For 9 films that contain silicon, I give the mean nearest-neighbour distance, ionisation energy and electron affinity below. These are calculated values, obtained with PBEsol as implemented in VASP 6.6.1.

| crystal | crystal structure | film | mean nearest-neighbour distance (Å) | ionisation energy (eV) | electron affinity (eV) |
|---|---|---|---|---|---|
| Al2Si2O7(001) | – | 9 Å, Al at the surface | 1.6426 | 7.0 | 2.2 |
| CoMoSi(110) | half-Heusler | 7.8 Å | 2.3000 | 4.9 | 4.8 |
| HfSiC2(11-20) | P3m1 | 8.4 Å | 1.9102 | 3.9 | 2.6 |
| In2Si2O7(110) | C2/m | 10.4 Å | 1.7267 | 7.3 | 5.0 |
| CoIrSi2(100) | P2_1 | 4.6 Å | 2.3259 | 4.8 | 4.7 |
| ZnSiSbAs(11-20) | R3m | 4.1 Å | 2.3685 | 5.2 | 4.3 |
| TiNiSi(110) | half-Heusler | 7.8 Å | 2.3147 | 4.1 | 4.0 |
| TiSiO4(010) | Cmmm | 6.3 Å | 1.7854 | 7.8 | 6.4 |
| SiO2(0001) | P3_121 | 12.7 Å | 1.6020 | 8.4 | 4.6 |

The largest mean nearest-neighbour distance in the table belongs to ZnSiSbAs(11-20), at 2.3685 Å, and the smallest to SiO2(0001), at 1.6020 Å. The ionisation energy and the mean nearest-neighbour distance tend to move in opposite directions in this table. ZnSiSbAs(11-20) and HfSiC2(11-20) do not fit the tendency. With 5.2 eV against 3.9 eV, ZnSiSbAs(11-20) has the higher ionisation energy, while its mean nearest-neighbour distance of 2.3685 Å is larger than the 1.9102 Å of HfSiC2(11-20).